Calculated net spin moment per atom and Fermi velocity for crystals that contain molybdenum

Calculated net spin moment per atom and Fermi velocity for 7 crystals that contain molybdenum (PBE, FLEUR). Structures were relaxed beforehand with PBEsol. The mean atomic mass needs no calculation beyond the formula.

| crystal | structure | mean atomic mass (u) | net moment per atom (μB) | mean Fermi velocity (×10⁵ m/s) |
|---|---|---|---|---|
| AlCu2Mo | F-43m | 62.51 | 0.31 | 2.6 |
| MoP | zinc blende | 63.46 | 0.38 | 2.6 |
| Mn2PtMo | F-43m | 100.23 | 1.18 | 2.5 |
| FeMoBiP | P3m1 | 97.94 | 0.35 | 2.3 |
| MnMoP2 | P-3m1 | 53.21 | 0.36 | 4.0 |
| ScMnCoMo | P4mm | 63.69 | 0.28 | 2.1 |
| VMoN2 | P4/mmm | 43.73 | 0.09 | 3.9 |

On the whole, crystals with a higher mean atomic mass have a lower Fermi velocity, though not without exception. Compare Mn2PtMo with ScMnCoMo: Mn2PtMo has the higher mean atomic mass (100.23 u against 63.69 u) but the higher Fermi velocity (2.5 ×10⁵ m/s against 2.1 ×10⁵ m/s). MnMoP2 has the highest Fermi velocity, at 4.0 ×10⁵ m/s. ScMnCoMo has the lowest, at 2.1 ×10⁵ m/s.